# Table of Poisson's ratio, shear modulus and minimum optical phonon frequency for crystals that contain arsenic

Listed are 11 crystals that contain arsenic with their Poisson's ratio, shear modulus and minimum optical phonon frequency, as calculated with PBEsol in the unnamed plane-wave code. Mean atomic mass is fixed by the formula and needs no calculation.

| crystal | Poisson's ratio | shear modulus (GPa) | mean atomic mass (u) | min. optical phonon at Γ (cm⁻¹) |
|---|---|---|---|---|
| Mo6As5P (P-62m) | 0.2600 | 118.55 | 81.8 | 133 |
| Ti2V2Si4As3P (I4mm) | 0.1950 | 117.08 | 47.1 | 133 |
| Nb2As3P (Cm) | 0.2203 | 98.54 | 73.6 | 132 |
| ZrTiCo2As2 (P-4m2) | 0.2715 | 92.91 | 67.8 | 142 |
| CaBiAsO6 (P312) | 0.2916 | 49.34 | 46.7 | 103 |
| Al5GaAs3N3 (P3m1) | 0.3095 | 44.82 | 39.3 | 43 |
| AlGa4As5 (R3m) | 0.2474 | 42.43 | 68.0 | 43 |
| GaIn2As2N (I-4m2) | 0.3100 | 33.99 | 77.2 | 52 |
| Al3CuAs2Se2 (P-4m2) | 0.3005 | 33.48 | 56.5 | 56 |
| GaIn2As3 (Imm2) | 0.2794 | 30.71 | 87.4 | 51 |
| NaMgAs (P4/nmm) | 0.2491 | 20.96 | 40.7 | 83 |

Crystals that contain gallium, 4 in number, average a minimum optical phonon frequency of 47 cm⁻¹, the others 112 cm⁻¹. The minimum optical phonon frequency broadly follows the shear modulus: crystals whose shear modulus is higher mostly have a higher minimum optical phonon frequency. Al5GaAs3N3 departs from this: its shear modulus is higher than that of NaMgAs (44.82 GPa against 20.96 GPa), yet its minimum optical phonon frequency is lower (43 cm⁻¹ against 83 cm⁻¹).